### A comparison of lattice parameter a and density across crystals with the rock-salt structure

Using r2SCAN+rVV10 in VASP, I worked out the lattice parameter a and density for 12 crystals with the rock-salt structure, and these calculated values make up the table below. The mean atomic mass is fixed by the formula, so it is not one of the calculated results.

| crystal | mean atomic mass (u) | a (Å) | density (g/cm³) |
|---|---|---|---|
| InSb | 118.3 | 6.065 | 7.04 |
| InPd | 110.6 | 5.418 | 9.24 |
| InP | 72.9 | 5.474 | 5.90 |
| CdS | 72.2 | 5.440 | 5.96 |
| AgCl | 71.7 | 5.501 | 5.72 |
| GaN | 41.9 | 4.216 | 7.42 |
| KF | 29.0 | 5.279 | 2.62 |
| NaF | 21.0 | 4.549 | 2.96 |
| AlN | 20.5 | 4.030 | 4.16 |
| MgO | 20.2 | 4.185 | 3.65 |
| LiF | 13.0 | 3.966 | 2.76 |
| LiH | 4.0 | 3.986 | 0.83 |

Of the crystals in the table, InSb has the largest lattice parameter a (6.065 Å) and LiF has the smallest lattice parameter a (3.966 Å). In most cases a larger lattice parameter a goes with a higher mean atomic mass. One exception concerns AgCl and InPd. The lattice parameter a is larger for AgCl (5.501 Å) than for InPd (5.418 Å), while the mean atomic mass of AgCl, at 71.7 u, is lower than that of InPd, at 110.6 u. The lattice parameter a increases steadily along the series LiF 3.966 Å, NaF 4.549 Å, KF 5.279 Å, in which a single element is swapped for the one below it in the periodic table. Averaged over the 3 crystals that contain indium, the lattice parameter a is 5.652 Å, compared with 4.572 Å for the rest.